Using VASP 6.6.1 with PBE, we computed the density of states near the Fermi level and defect formation energy for a set of 11 oxygen interstitials, listed in the table that follows.

```
crystal,crystal structure,defect,DOS within 0.4 eV of the Fermi level (states/eV per atom),defect formation energy (eV)
InAg3,Cu3Au type,"O interstitial, cell of 33 atoms",0.292,-0.6
SiGeSn2,R3m,"O interstitial, cell of 29 atoms",0.191,-2.9
Rh,fcc,"O interstitial, cell of 28 atoms",1.407,1.7
NbN,WC type,"O interstitial, cell of 37 atoms",0.106,0.4
Ru,hcp,"O interstitial, cell of 37 atoms",0.851,2.0
NbRu3,Cu3Au type,"O interstitial, cell of 33 atoms",0.991,-1.2
Ti,hcp,"O interstitial, cell of 37 atoms",1.194,-5.6
Ti3TaSi4,Pmmm,"O interstitial, cell of 33 atoms",0.570,-1.0
RhPb2,I4/mcm,"O interstitial, cell of 25 atoms",0.545,-0.8
TiN,rock salt,"O interstitial, cell of 33 atoms",0.430,2.4
IrO2,rutile,"O interstitial, cell of 25 atoms",0.480,3.5
```

The O interstitial in Rh stands out with the highest density of states near the Fermi level in the table (1.407 states/eV per atom), and the O interstitial in NbN has the lowest density of states near the Fermi level (0.106 states/eV per atom). We see no clear connection between the defect formation energy and the density of states near the Fermi level across these crystals.

Each defect is neutral, and any atom added or removed is exchanged with its pure element.